## A table of crystals that contain indium with their volume per atom, elastic constant C11, elastic constant C12 and band gap

We calculated the volume per atom, elastic constant C11, elastic constant C12 and band gap for 18 crystals that contain indium with r2SCAN+D3(BJ) in VASP 6.6.1. The results are given in the table.

| crystal | structure | volume per atom (Å³) | C11 (GPa) | C12 (GPa) | band gap (eV) |
|---|---|---|---|---|---|
| AlIn3N4 | P-43m | 14.0 | 209 | 133.6 | 0.896 |
| In2TeSe | P6_3mc | 32.8 | 60 | 18.9 | 0.582 |
| In2SbAs | P-4m2 | 31.3 | 89 | 25.9 | 0.000 |
| LaIn3 | Cu3Au type | 26.6 | 99 | 38.0 | 0.000 |
| GaInSe2 | P-6m2 | 27.0 | 85 | 24.8 | 1.013 |
| GaInSb2 | P3m1 | 31.5 | 84 | 34.4 | 0.000 |
| In2O | Pn-3m | 20.9 | 89 | 52.5 | 0.000 |
| AlGaInSb3 | P3m1 | 30.7 | 90 | 35.5 | 0.248 |
| In2Au | antifluorite | 23.2 | 100 | 62.0 | 0.000 |
| In2AsP | P-4m2 | 26.7 | 116 | 28.7 | 0.604 |
| AlInTe2 | P-6m2 | 33.6 | 65 | 19.3 | 1.012 |
| AlGaInAs3 | P3m1 | 24.3 | 128 | 43.6 | 0.693 |
| InBN2 | P-4m2 | 9.9 | 405 | 79.4 | 1.150 |
| InGeTe3 | P-31m | 31.9 | 78 | 25.3 | 0.758 |
| InAlSb2 | P3m1 | 31.8 | 91 | 36.4 | 0.926 |
| LuIn3 | Cu3Au type | 23.4 | 106 | 44.1 | 0.000 |
| GaInS2 | P-6m2 | 23.9 | 97 | 29.1 | 1.571 |
| InAs | wurtzite | 28.1 | 101 | 44.0 | 0.210 |

As a rule, though not without exceptions, the crystals with the larger volume per atom were those with the lower elastic constant C12. This did not hold for InAlSb2 and GaInSe2. Although the volume per atom was larger for InAlSb2 (31.8 Å³) than for GaInSe2 (27.0 Å³), the elastic constant C12 of InAlSb2 (36.4 GPa) was higher than that of GaInSe2 (24.8 GPa).

The comparison of InAs and GaInS2 gave a further exception. For InAs the volume per atom came out larger, at 28.1 Å³ against 23.9 Å³, and the elastic constant C12 came out higher, at 44.0 GPa against 29.1 GPa. The highest elastic constant C12 in the table belonged to AlIn3N4, at 133.6 GPa, while In2TeSe had the lowest elastic constant C12, at 18.9 GPa. For the 3 entries that contain tellurium, the mean elastic constant C12 came to 21.2 GPa, whereas the other entries gave 47.5 GPa.